## A table of band gap, ionisation energy and electron affinity for films with (100) faces

I calculated the band gap, ionisation energy and electron affinity of 10 films with (100) faces with PBEsol, using GPAW 26.7.0, and the values are collected below. The crystal structures had been relaxed with PBE before these calculations.

| crystal | crystal structure | film | band gap (eV) | ionisation energy (eV) | electron affinity (eV) |
|---|---|---|---|---|---|
| LiAg3Cl4(100) | C2/m | 12.8 Å | 1.63 | 6.10 | 4.47 |
| Al3Ga2As3P2(100) | Imm2 | 6.0 Å | 0.33 | 5.27 | 4.94 |
| GaIn2As3(100) | Imm2 | 4.3 Å | 1.54 | 5.10 | 3.56 |
| YZnAsO(100) | P4/nmm | 7.9 Å | 0.95 | 3.70 | 2.75 |
| Ga2SbP(100) | Pmn2_1 | 8.3 Å | 1.24 | 5.15 | 3.91 |
| NaLiC2(100) | Imm2 | 6.1 Å | 3.30 | 5.03 | 1.73 |
| Y2Si3N4O3(100) | P-42_1m | 7.6 Å | 1.44 | 4.41 | 2.97 |
| Ti2SO3(100) | – | 9 Å, S at the surface | 0.17 | 6.30 | 6.13 |
| SrAgSeF(100) | P4/nmm | 4.2 Å | 1.06 | 4.48 | 3.42 |
| Ga4InP5(100) | Imm2 | 7.9 Å | 1.27 | 5.39 | 4.12 |

The largest electron affinity I found is that of Ti2SO3(100) (6.13 eV). The smallest electron affinity is that of NaLiC2(100) (1.73 eV). Crystals with a larger electron affinity mostly have a higher ionisation energy as well. Compared with NaLiC2(100), Y2Si3N4O3(100) has a larger electron affinity (2.97 eV against 1.73 eV) and still an ionisation energy that is lower (4.41 eV against 5.03 eV).